We calculated gap between filled and empty levels and maximum atomic spin moment for 6 point defects in crystals that contain oxygen with r2SCAN, using VASP 6.6.1. The table gives the results. All structures had been relaxed with PBEsol before these calculations.

```
crystal	crystal structure	defect	gap between filled and empty levels (eV)	max. spin moment of an atom (μB)
NaAs3H2O9	P-1	As vacancy (site 1 of 3), cell of 29 atoms	1.9	0.87
ZrO2	Ccce	Zr vacancy, +2% biaxial strain in the (110) plane, cell of 23 atoms	0.8	0.60
HfTi3O8	P2/m	Ti vacancy (site 1 of 2), cell of 23 atoms	0.0	0.49
LaYTa2O8	C2	Ta vacancy (site 2 of 2), cell of 23 atoms	0.7	0.38
MgZnO2	R-3m	Mg vacancy, +2.4% biaxial strain in the (0001) plane, cell of 27 atoms	0.0	0.17
AlInCdO4	R3m	Hg-doped, +1.5% biaxial strain in the (0001) plane, cell of 28 atoms	0.0	0.14
```

The gap between filled and empty levels and the maximum atomic spin moment largely follow each other: a larger gap between filled and empty levels usually comes with a larger maximum atomic spin moment. Against this tendency, the Ta vacancy in LaYTa2O8 has a larger gap between filled and empty levels than the Ti vacancy in HfTi3O8 (0.7 eV against 0.0 eV) and still a smaller maximum atomic spin moment (0.38 μB against 0.49 μB).